The table below lists the volume per atom, maximum zone-centre phonon frequency without LO shift and minimum optical phonon frequency of 6 crystals that contain oxygen, all calculated with r2SCAN+D3(BJ)+SOC in the unnamed code.

```json
[
  {"crystal": "ZrHfO4", "structure": "P-4m2", "volume per atom (Å³)": 11.09, "max. phonon at Γ, no LO shift (cm⁻¹)": 665.4, "min. optical phonon at Γ (cm⁻¹)": 86.72},
  {"crystal": "SnO2", "structure": "P4_2/mnm", "volume per atom (Å³)": 12.00, "max. phonon at Γ, no LO shift (cm⁻¹)": 771.9, "min. optical phonon at Γ (cm⁻¹)": 112.66},
  {"crystal": "HfO2", "structure": "P4_2/mnm", "volume per atom (Å³)": 12.48, "max. phonon at Γ, no LO shift (cm⁻¹)": 807.8, "min. optical phonon at Γ (cm⁻¹)": 96.69},
  {"crystal": "TiO2", "structure": "P4_2/mnm", "volume per atom (Å³)": 10.32, "max. phonon at Γ, no LO shift (cm⁻¹)": 821.5, "min. optical phonon at Γ (cm⁻¹)": 88.35},
  {"crystal": "GeO2", "structure": "P4_2/mnm", "volume per atom (Å³)": 9.24, "max. phonon at Γ, no LO shift (cm⁻¹)": 864.3, "min. optical phonon at Γ (cm⁻¹)": 164.26},
  {"crystal": "SiO2", "structure": "P4_2/mnm", "volume per atom (Å³)": 7.73, "max. phonon at Γ, no LO shift (cm⁻¹)": 966.9, "min. optical phonon at Γ (cm⁻¹)": 230.02}
]
```

In general, the maximum zone-centre phonon frequency without LO shift falls as the volume per atom rises, though not in every case. One departure concerns HfO2 and ZrHfO4. The volume per atom is 12.48 Å³ for HfO2 and 11.09 Å³ for ZrHfO4, while the maximum zone-centre phonon frequency without LO shift is 807.8 cm⁻¹ and 665.4 cm⁻¹ respectively, so the maximum zone-centre phonon frequency without LO shift of HfO2 is higher despite the larger volume per atom. Of all entries, HfO2 shows the largest volume per atom (12.48 Å³). At the other end stands SiO2, with 7.73 Å³.